**Survey of band gap, maximum zone-centre phonon frequency without LO shift and volume per atom in crystals that contain gold**

We ran r2SCAN+rVV10 calculations in VASP 6.6.1 for 7 crystals that contain gold. The table gives the resulting band gap, maximum zone-centre phonon frequency without LO shift and volume per atom for each of them.

| crystal | structure | band gap (eV) | max. phonon at Γ, no LO shift (cm⁻¹) | volume per atom (Å³) |
|---|---|---|---|---|
| ZnAu | CsCl type | 0.000 | 145.53 | 15.46 |
| MgAu | CsCl type | 0.000 | 207.21 | 17.26 |
| LuAu | CsCl type | 0.000 | 89.76 | 21.13 |
| Au4BrN | P-43m | 1.248 | 659.64 | 22.43 |
| AuCl | P4_2/ncm | 2.118 | 340.12 | 24.31 |
| AuBr | P4_2/ncm | 1.806 | 244.14 | 27.40 |
| AuI | P4_2/ncm | 1.651 | 199.54 | 32.25 |

A clean group trend shows up in AuCl 2.118 eV, AuBr 1.806 eV, AuI 1.651 eV. As one element moves down its group, the band gap goes down each time. Sorting the table by band gap shows that the volume per atom mostly increases along with it, in the sense that a larger band gap tends to go with a larger volume per atom. Not every crystal fits, though. AuCl has a band gap of 2.118 eV against 1.651 eV for AuI, but its volume per atom, at 24.31 Å³, is smaller than the 32.25 Å³ of AuI.